## Computed effective hole mass, mean nearest-neighbour distance and band gap of crystals of space group C2/m

For each of 8 crystals of space group C2/m, the table gives the effective hole mass, mean nearest-neighbour distance and band gap as calculated with PBEsol in VASP 6.6.1.

| crystal | hole mass (mₑ) | mean nearest-neighbour distance (Å) | band gap (eV) |
|---|---|---|---|
| Ru3OsAs8 | 0.3 | 2.436 | 0.509 |
| ScTaPb2O6 | 0.7 | 2.121 | 2.248 |
| LaAlAg2O4 | 0.8 | 2.014 | 1.478 |
| Y6AlInN8 | 0.7 | 2.325 | 0.638 |
| BaSrO4 | 1.9 | 1.841 | 2.431 |
| TaInN2O | 0.4 | 2.055 | 0.602 |
| NaTlSb2Te4 | 0.2 | 3.088 | 0.405 |
| PbGeO3 | 0.6 | 1.940 | 1.157 |

The band gap is largest for BaSrO4 (2.431 eV) and smallest for NaTlSb2Te4 (0.405 eV). Where the band gap is larger, the effective hole mass is mostly larger too. An exception to this is ScTaPb2O6. Its band gap (2.248 eV) is larger than that of LaAlAg2O4 (1.478 eV), yet its effective hole mass (0.7 mₑ) is smaller than the 0.8 mₑ of LaAlAg2O4. Averaged over the 5 crystals that contain oxygen, the band gap is 1.583 eV. For the rest it is 0.517 eV. I expect the band gaps from PBEsol to be smaller than measured ones, as is usual for this method.